Each of the 15 point defects in crystals that contain iridium in the table has been treated with PET-MAD-S 1.6 in UPET, and the change in volume per atom and distance to the site's neighbours given there are the results of these calculations.

```
crystal,crystal structure,defect,change in volume (%),mean distance to neighbours (Å)
Pt3IrMo4,Pmm2,25% Ta,1.9,2.793
Hf2Ir,I4/mcm,12.5% Ag,0.3,2.833
IrO2,rutile,12.5% C,1.1,1.949
PdIrGe,P-62m,"Al-doped, cell of 27 atoms",-0.2,2.556
TiIr2RuO8,Pmmm,"N-doped, cell of 24 atoms",0.1,1.924
Ir3S8,R-3,"Se-doped, cell of 33 atoms",0.9,2.414
Ti3IrSi4,Pm,25% Bi,15.6,2.943
Y5Ir3,P4/ncc,"Zr-doped, cell of 32 atoms",-0.6,3.074
V3Ir,Pm-3n,25% Ni,-1.7,2.614
PtIrSiGe,Pm,12.5% Al,0.3,2.641
LaIrP,I4_1md,"As-doped, cell of 30 atoms",0.7,2.525
IrRu3,P3m1,11.1% Pt,0.1,2.715
Ir3W,P6_3/mmc,"Cu-doped, cell of 24 atoms",-0.4,2.728
PtIr6,R-3m,4.17% In,0.9,2.766
AlIr,CsCl type,12.5% Ge,0.7,2.610
```

In this set, knowing the distance to the site's neighbours of a crystal says little about its change in volume per atom. No crystal in the table exceeds Ti3IrSi4 with 25% Bi in change in volume per atom (15.6 %), and none falls below V3Ir with 25% Ni (-1.7 %).